Band gap, density and lattice parameter a for a set of crystals of space group Fd-3m

Using the unnamed code with HSE06, we calculated the band gap, density and lattice parameter a of 8 crystals of space group Fd-3m. Here are the numbers.

| crystal | band gap (eV) | density (g/cm³) | a (Å) |
|---|---|---|---|
| SnSe2 | 1.10 | 5.6 | 10.921 |
| PbS2 | 1.15 | 5.7 | 10.799 |
| Sr2NF | 2.48 | 4.6 | 10.661 |
| ZrS2 | 1.24 | 3.6 | 10.449 |
| SnS2 | 2.15 | 4.3 | 10.424 |
| TiO2 | 5.00 | 1.8 | 8.312 |
| Ta | 0.00 | 16.2 | 7.635 |
| Nb | 0.00 | 8.3 | 7.631 |

- For the density, the range runs from 1.8 g/cm³ for TiO2 up to 16.2 g/cm³ for Ta.
- Crystals with a larger band gap tend to have a lower density, though not in every case.
- One exception is Sr2NF compared with ZrS2: Sr2NF has the larger band gap of the two (2.48 eV against 1.24 eV), yet its density is higher (4.6 g/cm³ against 3.6 g/cm³).